# Nitrogen vacancies: maximum shift of a host atom and outward shift of the neighbours

For 15 nitrogen vacancies, the table gives the maximum shift of a host atom and outward shift of the neighbours as calculated with GFN1-xTB in tblite.

```
crystal    crystal structure                                                                               defect  max. shift of a host atom (Å)  mean outward shift of neighbours (Å)
HfTi3CN3                 R3m  N vacancy (site 3 of 3), +4.5% biaxial strain in the (0001) plane, cell of 31 atoms                          0.036                                 0.002
Ti5C2N3                 C2/m                                            N vacancy (site 2 of 2), cell of 29 atoms                          0.042                                −0.022
V2N                    P-31m                                            N vacancy (site 1 of 2), cell of 26 atoms                          0.043                                −0.030
Ti4CN3                 P-3m1                                            N vacancy (site 2 of 2), cell of 31 atoms                          0.046                                 0.000
Ti2CN                   Amm2                                            N vacancy (site 3 of 3), cell of 23 atoms                          0.047                                −0.009
HfTi4C2N3                 Cm                                            N vacancy (site 1 of 3), cell of 29 atoms                          0.070                                −0.020
TiN                NiAs type                                                          N vacancy, cell of 35 atoms                          0.070                                −0.034
Hf2Ti6CN7             I4/mmm                                            N vacancy (site 1 of 3), cell of 31 atoms                          0.098                                −0.046
HfTi4N5                 C2/m                                  N vacancy (next to 1 Hf and 5 Ti), cell of 29 atoms                          0.107                                −0.064
ZrTi5N6                 C2/m                                  N vacancy (next to 5 Ti and 1 Zr), cell of 35 atoms                          0.122                                −0.074
HfTi3N4                 Cmmm                                  N vacancy (next to 1 Hf and 5 Ti), cell of 31 atoms                          0.128                                −0.065
Si2GeN4                 Imma                                  N vacancy (next to 2 Ge and 2 Si), cell of 27 atoms                          0.184                                 0.018
B3PN2                     Cm                                            N vacancy (site 3 of 4), cell of 35 atoms                          1.595                                −0.383
B5As2N3                  R3m                                            N vacancy (site 3 of 3), cell of 39 atoms                          1.606                                −1.606
B2PN                     R3m                                                          N vacancy, cell of 51 atoms                          1.694                                −0.417
```

Of all crystals in the table, the N vacancy in Si2GeN4 has the largest outward shift of the neighbours (0.018 Å) and the N vacancy in B5As2N3 the smallest (−1.606 Å). Most crystals that have a larger outward shift of the neighbours show a smaller maximum shift of a host atom. One departure is seen for the N vacancy in Si2GeN4, whose outward shift of the neighbours of 0.018 Å is larger than the −0.030 Å of the N vacancy in V2N, while its maximum shift of a host atom of 0.184 Å is larger than the 0.043 Å of the N vacancy in V2N. Averaging the outward shift of the neighbours gives −0.802 Å over the 3 crystals that contain boron and −0.029 Å over the others.